**Table of effective electron mass and band gap: crystals that contain tellurium**

For 8 crystals that contain tellurium, the following table gives the effective electron mass and band gap. All values were calculated with RPBE, using GPAW. The geometries were not relaxed with the method used here but beforehand with PBE.

| crystal | electron mass (mₑ) | band gap (eV) |
|---|---|---|
| Mg4Te3S (P-4m2) | 0.24 | 2.176 |
| CsYCdTe2Se (Cmcm) | 0.37 | 1.673 |
| CsInTeSe (Fmmm) | 0.44 | 1.558 |
| ZnPbTe2 (R3m) | 0.44 | 0.793 |
| Ge8Sn4Te8SeS3 (P3m1) | 0.31 | 0.579 |
| Ge8Sn4Te8Se3S (P3m1) | 0.29 | 0.560 |
| MgTeO (R3) | 0.51 | 0.416 |
| Ge8Te3Se3S2 (Pmm2) | 0.20 | 0.327 |

No crystal in the table exceeds MgTeO in effective electron mass, which reaches 0.51 mₑ there, and none falls below Ge8Te3Se3S2, at 0.20 mₑ. In this table, band gap and effective electron mass show no clear relation to each other. Dividing the table into the 4 crystals that contain sulfur and those that do not gives mean effective electron mass values of 0.26 mₑ and 0.44 mₑ respectively.